The table below lists the maximum atomic spin moment and change in volume per atom of 13 point defects in crystals that contain rubidium, all calculated with PBEsol in the unnamed plane-wave code.

```
crystal	crystal structure	defect	max. spin moment of an atom (μB)	change in volume (%)
RbLaS2	R-3m	As-doped, cell of 28 atoms	0.4	1.07
CsRbIn2Te4	C2	As-doped, cell of 32 atoms	0.3	-1.79
RbKAs2F12	P-1	Ge-doped, cell of 32 atoms	0.1	0.67
RbCOF3	P2_1/c	N-doped, cell of 24 atoms	0.4	1.42
RbCeSeO	Pmm2	25% As, +1.2% biaxial strain in the (001) plane	0.7	0.45
RbKAl2F8	Cmmm	Ge-doped, cell of 24 atoms	0.2	4.71
Rb2IBrO6	R3m	16.7% N	0.6	1.92
RbBF4	Cmcm	Zn-doped, cell of 36 atoms	0.3	-0.24
Rb2SnCl6	Fm-3m	Bi-doped, cell of 36 atoms	0.1	1.25
RbFe2Bi2	I4/mmm	10% Sb	2.2	-0.51
Rb3Cr2Cl9	P6_3/mmc	Re-doped, cell of 28 atoms	2.6	0.34
Rb2MnCl6	Fm-3m	O-doped, cell of 36 atoms	2.8	-0.71
Rb3As5O9	P31m	Si-doped, cell of 34 atoms	0.1	-2.62
```

We see no clear connection between change in volume per atom and maximum atomic spin moment across these crystals. The 4 crystals that contain fluorine have a mean change in volume per atom of 1.64 %. The others average -0.07 %.